### Mean nearest-neighbour distance and density in a set of crystals with the Heusler structure that contain tin

We calculated the mean nearest-neighbour distance and density of 8 crystals with the Heusler structure that contain tin with r2SCAN, using the unnamed code, and the results are collected in the table. The mean atomic mass comes straight from the formula and is not an outcome of the calculations.

\begin{tabular}{lrrr}
\hline
crystal & mean atomic mass (u) & mean nearest-neighbour distance (Å) & density (g/cm³) \\
\hline
MnCo2Sn & 72.88 & 2.58 & 9.2 \\
Ni2CuSn & 74.91 & 2.56 & 9.6 \\
LiAg2Sn & 85.35 & 2.87 & 7.8 \\
Ni2PdSn & 85.63 & 2.61 & 10.3 \\
Ni2AgSn & 85.99 & 2.65 & 10.0 \\
FeRu2Sn & 94.17 & 2.68 & 10.6 \\
Ni2AuSn & 108.27 & 2.66 & 12.5 \\
TaRu2Sn & 125.45 & 2.75 & 13.0 \\
\hline
\end{tabular}

No crystal in the table exceeds TaRu2Sn in density, which reaches 13.0 g/cm³ there, and none falls below LiAg2Sn, at 7.8 g/cm³. As a rule, though not a strict one, the crystals with a higher density are also those with a higher mean atomic mass. The tendency does not always hold. For MnCo2Sn the density is 9.2 g/cm³, for LiAg2Sn it is 7.8 g/cm³. The mean atomic mass of MnCo2Sn is 72.88 u, which is lower than the 85.35 u of LiAg2Sn. That LiAg2Sn is less dense than MnCo2Sn despite its heavier atoms follows from the room they take up. The volume per atom is 18.134 Å³ for LiAg2Sn and 13.175 Å³ for MnCo2Sn, and since density is mean atomic mass divided by volume per atom, this accounts for the difference. The series Ni2CuSn 9.6 g/cm³, Ni2AgSn 10.0 g/cm³, Ni2AuSn 12.5 g/cm³ replaces one element by the next one down its group, and the density grows at every step.